The table lists the density and volume per atom of 18 crystals that contain copper, which we calculate with PBE in the unnamed code.

| crystal | density (g/cm³) | volume per atom (Å³) |
|---|---|---|
| Ta2Cu (cubic Laves) | 12.9 | 18.24 |
| CuAu2Cl3 (P-3m1) | 7.9 | 19.71 |
| CuI2 (fluorite) | 5.7 | 30.74 |
| CuI (I-4m2) | 5.6 | 28.07 |
| NaCuH3 (cubic perovskite) | 3.5 | 8.61 |
| ZnCu2GeS4 (I-4) | 4.3 | 19.12 |
| CuGe (P4/mmm) | 7.5 | 15.07 |
| CuO (I4_132) | 4.8 | 13.62 |
| Cu5AuRu2 (P1) | 11.1 | 13.39 |
| HfCuSi3 (P4mm) | 6.5 | 16.64 |
| Mg3TiCu4 (P4/mmm) | 5.0 | 15.50 |
| Ni5Cu (P-6m2) | 8.9 | 11.08 |
| Cu3O (P4/mmm) | 7.7 | 11.13 |
| AlCu2 (P4/mmm) | 4.4 | 19.23 |
| TaCuTe2 (P6_3mc) | 9.6 | 21.60 |
| CdCuI3 (cubic perovskite) | 5.7 | 32.63 |
| InCuO (P4/mmm) | 6.0 | 17.79 |
| AlCu5 (Pmmm) | 7.7 | 12.40 |

We find no clear link between the volume per atom and the density in this set. The density equals the mean atomic mass divided by the volume per atom. With the mass in u and the volume in Å³, multiplying by 1.6605 gives g/cm³. A volume per atom of 13.62 Å³ for CuO and 13.39 Å³ for Cu5AuRu2 puts the two close together, but the density sets them apart: 4.8 g/cm³ against 11.1 g/cm³. The table places Ta2Cu at the top in density, with 12.9 g/cm³, and NaCuH3 at the bottom, with 3.5 g/cm³.